### Maximum shift of a host atom and outward shift of the neighbours of point defects in crystals that contain antimony

The table that follows gathers 8 point defects in crystals that contain antimony together with their maximum shift of a host atom and outward shift of the neighbours. The values are not measured but calculated, with PET-OMat-S as implemented in UPET.

| crystal | crystal structure | defect | max. shift of a host atom (Å) | mean outward shift of neighbours (Å) |
|---|---|---|---|---|
| In4Sb2AsP | Pm | In vacancy (next to 1 P and 3 Sb), cell of 31 atoms | 0.69 | -0.455 |
| AlB2Sb2As | P3m1 | Al vacancy, cell of 23 atoms | 0.26 | -0.216 |
| Al3SbAs2 | I-4m2 | As vacancy, cell of 29 atoms | 0.31 | -0.171 |
| In3SbPN | P3m1 | N vacancy, cell of 23 atoms | 1.25 | -0.140 |
| Ga4Sb3As | Amm2 | As-on-Sb antisite (site 2 of 2), cell of 32 atoms | 0.14 | -0.130 |
| AlSb | wurtzite | Al-on-Sb antisite, +0.8% biaxial strain in the (0001) plane, cell of 36 atoms | 0.12 | -0.106 |
| Au5Sb | R32 | Au vacancy (next to 10 Au and 2 Sb), cell of 23 atoms | 0.12 | -0.060 |
| Li5SbO5 | C2/m | O vacancy (site 2 of 3), cell of 32 atoms | 0.14 | 0.036 |

I find that maximum shift of a host atom and outward shift of the neighbours tend to move in opposite directions: where the maximum shift of a host atom is larger, the outward shift of the neighbours is usually smaller. A counterexample: the N vacancy in In3SbPN (maximum shift of a host atom 1.25 Å, outward shift of the neighbours -0.140 Å) and the Al vacancy in AlB2Sb2As (maximum shift of a host atom 0.26 Å, outward shift of the neighbours -0.216 Å). The maximum shift of a host atom of the N vacancy in In3SbPN is larger, yet its outward shift of the neighbours is larger. The O vacancy in Li5SbO5 and the Al-on-Sb antisite in AlSb also run against the tendency: the maximum shift of a host atom is 0.14 Å for the O vacancy in Li5SbO5 and 0.12 Å for the Al-on-Sb antisite in AlSb, yet the outward shift of the neighbours is 0.036 Å for the O vacancy in Li5SbO5 and -0.106 Å for the Al-on-Sb antisite in AlSb, so the outward shift of the neighbours of the O vacancy in Li5SbO5 is larger.